All values in this table were calculated with r2SCAN, using the unnamed plane-wave code. It covers the in-plane Young's modulus, band gap, electron affinity and ionisation energy of 10 single layers.

| crystal | in-plane Young's modulus (N/m) | band gap (eV) | electron affinity (eV) | ionisation energy (eV) |
|---|---|---|---|---|
| CdPb2Br6 | 17.91 | 3.5 | 3.72 | 7.201 |
| PbBr2 | 14.84 | 3.2 | 4.10 | 7.278 |
| PbI2 | 14.63 | 2.9 | 3.76 | 6.697 |
| GaSe | 77.39 | 2.5 | 3.57 | 6.040 |
| Al2SeS | 81.59 | 2.3 | 3.87 | 6.196 |
| Ga3InTe4 | 56.94 | 1.7 | 3.85 | 5.548 |
| ZnGa2S4 | 127.19 | 1.7 | 3.81 | 5.505 |
| Pb2BrN | 42.19 | 1.3 | 4.71 | 5.989 |
| BP | 143.50 | 1.1 | 4.18 | 5.261 |
| HfTeS | 66.84 | 0.3 | 4.58 | 4.862 |

Of all entries, PbBr2 had the highest ionisation energy (7.278 eV) and HfTeS the lowest (4.862 eV). As a rule, where the band gap was larger, the ionisation energy was higher too.

Against the tendency, ZnGa2S4 shows a larger band gap than Pb2BrN (1.7 eV vs. 1.3 eV), while its ionisation energy is lower (5.505 eV vs. 5.989 eV). Of the entries, 4 contain lead. Their mean ionisation energy was 6.791 eV, against 5.569 eV for the others.